### Calculated formation energy, density of states near the Fermi level, mean nearest-neighbour distance and density for crystals that contain germanium

The table below lists the formation energy, density of states near the Fermi level, mean nearest-neighbour distance and density of 12 crystals that contain germanium, calculated with PBEsol in the unnamed plane-wave code.

<table>
<tr><th>crystal</th><th>formation energy (eV/atom)</th><th>DOS within 0.2 eV of the Fermi level (states/eV per atom)</th><th>mean nearest-neighbour distance (Å)</th><th>density (g/cm³)</th></tr>
<tr><td>Ge3Sn2C (P3m1)</td><td>0.414</td><td>0.12</td><td>2.29</td><td>5.8</td></tr>
<tr><td>Si4GeC (P3m1)</td><td>0.293</td><td>0.15</td><td>2.13</td><td>3.2</td></tr>
<tr><td>Si3Ge4Pb (R3m)</td><td>0.152</td><td>0.16</td><td>2.43</td><td>5.1</td></tr>
<tr><td>W6Si2Ge (P-62m)</td><td>0.038</td><td>0.60</td><td>2.58</td><td>15.4</td></tr>
<tr><td>MnCoPtGe (F-43m)</td><td>−0.172</td><td>0.96</td><td>2.58</td><td>12.0</td></tr>
<tr><td>Co3Pd2Si3Ge2 (Cmmm)</td><td>−0.290</td><td>0.53</td><td>2.37</td><td>7.8</td></tr>
<tr><td>Nb3Ir3Si2GeSn (Pm)</td><td>−0.370</td><td>0.63</td><td>2.49</td><td>10.7</td></tr>
<tr><td>Ac4MgHgGe2 (R-3m)</td><td>−0.428</td><td>0.97</td><td>3.35</td><td>8.8</td></tr>
<tr><td>HfTiSiGe (Cmm2)</td><td>−0.538</td><td>0.51</td><td>2.61</td><td>8.4</td></tr>
<tr><td>CaNi2Ge2 (I4/mmm)</td><td>−0.589</td><td>0.62</td><td>2.49</td><td>6.3</td></tr>
<tr><td>ZrPtGe2 (Pmn2_1)</td><td>−0.632</td><td>0.38</td><td>2.59</td><td>10.3</td></tr>
<tr><td>HfTiSiGe (Pm)</td><td>−0.751</td><td>0.33</td><td>2.54</td><td>8.4</td></tr>
</table>

- On the whole, the mean nearest-neighbour distance tends to be larger where the density is higher.
- Compare W6Si2Ge and Ac4MgHgGe2: the density is higher for W6Si2Ge (15.4 g/cm³, against 8.8 g/cm³), but the mean nearest-neighbour distance is smaller (2.58 Å, against 3.35 Å).
- Of all the crystals here, W6Si2Ge has the highest density (15.4 g/cm³), while Si4GeC has the lowest (3.2 g/cm³).